Calculations with r2SCAN, performed in the unnamed plane-wave code, provide the volume per atom and maximum zone-centre phonon frequency without LO shift of the 16 crystals of space group P3m1 shown below.

```
crystal      volume per atom (Å³)  max. phonon at Γ, no LO shift (cm⁻¹)
AlBSb2                       23.6                                 545.5
ZnCdO2                       13.9                                 565.6
Ga5InSb6                     29.9                                 221.0
NbSi3C4                      11.4                                 854.3
Si7Sn5                       25.9                                 456.4
Si11Sn                       21.2                                 501.2
Al3SbAsP                     24.1                                 422.7
BeCd2Se3                     24.8                                 546.7
Al2InAs3                     24.6                                 372.2
In3SbAsP                     29.7                                 301.7
TiV2MoN4                      9.2                                 638.8
Ga3SbAsP                     23.9                                 351.2
Ge5Sn7                       30.0                                 263.6
BeCd5Te4Se2                  31.0                                 451.4
AlAgO2                       10.7                                 680.8
HgPbTeSe                     38.0                                 149.7
```

In most cases, a crystal with a larger volume per atom than another has the lower maximum zone-centre phonon frequency without LO shift of the two. The tendency does not hold for Si7Sn5 and Ga3SbAsP: Si7Sn5 has the larger volume per atom of the two, 25.9 Å³ against 23.9 Å³, but its maximum zone-centre phonon frequency without LO shift, 456.4 cm⁻¹, is higher than that of Ga3SbAsP, 351.2 cm⁻¹. Values of the maximum zone-centre phonon frequency without LO shift extend from 854.3 cm⁻¹ in the case of NbSi3C4 to 149.7 cm⁻¹ in the case of HgPbTeSe.